For 18 crystals that contain yttrium, the minimum direct gaps were calculated with PBEsol, using Quantum ESPRESSO 7.5, and are collected in the table. Before these calculations, the structures were relaxed with PBE. The mean atomic mass was obtained from the formula, not from the calculations.

| crystal | mean atomic mass (u) | minimum direct gap (eV) |
|---|---|---|
| YSc4B2N7 (Cm) | 28 | 0.80 |
| Y5GaN6 (Cm) | 50 | 0.97 |
| YIn2N3 (Immm) | 60 | 0.43 |
| LaYO3 (P3m1) | 55 | 4.36 |
| Y4Sc2GaInN8 (Pm) | 46 | 0.78 |
| YAl2N3 (Cmcm) | 31 | 1.96 |
| YGa2N3 (Immm) | 45 | 0.75 |
| LaY3B4O12 (R32) | 32 | 4.11 |
| YScInN3 (P-3m1) | 48 | 0.88 |
| YSc2InN4 (Pmm2) | 44 | 0.69 |
| Y3Sc3GaN7 (R3m) | 41 | 0.95 |
| YGaO3 (C2/m) | 41 | 2.78 |
| Y4Sc2AlInN8 (Pm) | 44 | 0.62 |
| Y2O3 (P-3m1) | 45 | 4.31 |
| Y2Te2O (P-6m2) | 90 | 0.82 |
| Y3GaN4 (R-3m) | 49 | 1.34 |
| Cs2LiYCl6 (Fm-3m) | 57 | 4.85 |
| Y2Sc2InN5 (R3m) | 45 | 1.18 |

In these data, the minimum direct gap gives no clear indication of the mean atomic mass. The 12 crystals that contain nitrogen have a mean minimum direct gap of 0.95 eV, against 3.54 eV for the remaining crystals.